# Calculated net spin moment per atom and work function of single layers

Below are the net spin moment per atom and work function of 7 single layers. All values come from r2SCAN calculations run in GPAW 26.7.0. Before these calculations, all structures were relaxed with PBE.

```
crystal,net moment per atom (μB),work function (eV)
CrSe2,0.8,6.07
TiCrSe3,0.8,5.17
Hf2VSe6,0.1,5.88
VCl3,0.5,6.29
TiCl3,0.2,5.42
Hf2VSe2S4,0.1,6.03
VS2,0.3,5.55
```

Here, work function seems unrelated to net spin moment per atom. Averaged over the 4 crystals that contain vanadium, the net spin moment per atom is 0.2 μB, compared with 0.6 μB for all others.